Crystals of space group P4/mbm and their calculated formation energy, density and lattice parameter c

For 8 crystals of space group P4/mbm, the table gives the formation energy, density and lattice parameter c as obtained from AM05 calculations carried out with SIESTA 5.4.2.

```
crystal,formation energy (eV/atom),density (g/cm³),c (Å)
Ca3In2,-0.42,3.752,3.984
LiTaO3,-2.67,6.907,3.921
Ti2WSi2,-0.77,7.718,3.416
Ti2TaSi2,-0.85,7.386,3.364
Li2Pb5,-0.12,9.330,3.281
Li2Sn5,-0.23,6.189,3.121
Li2Ga5,-0.18,5.234,2.808
Li2Ge5,-0.10,5.333,2.797
```

There is a general tendency in the table for the formation energy to be lower when the lattice parameter c is larger. An exception is found in Ca3In2 and Ti2TaSi2, where the crystal with the larger lattice parameter c, Ca3In2 (3.984 Å against 3.364 Å), has the higher formation energy, -0.42 eV/atom against -0.85 eV/atom.

Averaged over the 5 crystals that contain lithium, the lattice parameter c is 3.186 Å. For the remaining crystals the mean is 3.588 Å. The series Li2Ge5 2.797 Å, Li2Sn5 3.121 Å, Li2Pb5 3.281 Å replaces a single element by the next one down its group, and each step raises the lattice parameter c. The lattice parameter c ranges from 2.797 Å for Li2Ge5 to 3.984 Å for Ca3In2.